Table of mean nearest-neighbour distance, band gap and density for crystals that contain oxygen

Here we list mean nearest-neighbour distance, band gap and density for 12 crystals that contain oxygen. The calculations used BLYP and were run in SIESTA 5.4.2. Mean atomic mass comes from the chemical formula, not from the calculations.

```
crystal,mean nearest-neighbour distance (Å),band gap (eV),density (g/cm³),mean atomic mass (u)
HfTiO4 (P-4m2),1.995,2.332,7.168,48.39
Ta2O5 (Pbam),1.882,2.807,5.824,63.13
HfTiO4 (P2/c),1.978,2.730,6.026,48.39
MgZn5O6 (Cm),2.019,1.292,4.840,37.27
ZrTiO4 (I4_1/amd),1.879,3.229,4.346,33.85
HfO2 (Pca2_1),2.081,4.267,9.907,70.16
InCuH2O2 (P-4m2),1.490,0.000,4.938,35.40
BaTiO3 (P4mm),2.099,1.745,5.441,46.64
TiTaO4 (Cmmm),2.032,0.000,6.902,48.80
Cu2O (Pn-3m),1.889,0.475,5.721,47.70
LiNbO3 (R3c),1.948,3.270,4.333,29.57
Hf2AlCuO6 (R3),2.016,1.934,7.752,54.35
```

HfO2 has the highest density in the table, 9.907 g/cm³. LiNbO3 has the lowest density, 4.333 g/cm³. In most cases, the mean atomic mass is higher where the density is higher. This is a tendency, not a rule. The trend does not hold for HfTiO4 (P-4m2) and Ta2O5. Density: 7.168 g/cm³ for HfTiO4 (P-4m2), 5.824 g/cm³ for Ta2O5. Mean atomic mass: 48.39 u for HfTiO4 (P-4m2), 63.13 u for Ta2O5. So HfTiO4 (P-4m2) has the higher density, but its mean atomic mass is lower. The density of Ta2O5 is lower than that of HfTiO4 (P-4m2), even with heavier atoms. This comes from the space they take up. The volume per atom is 18.00 Å³ for Ta2O5 and 11.21 Å³ for HfTiO4 (P-4m2). Of the crystals listed, 4 contain hafnium. On average their density is 7.713 g/cm³. The other crystals average 5.293 g/cm³. BLYP usually gives band gaps that are smaller than measured values.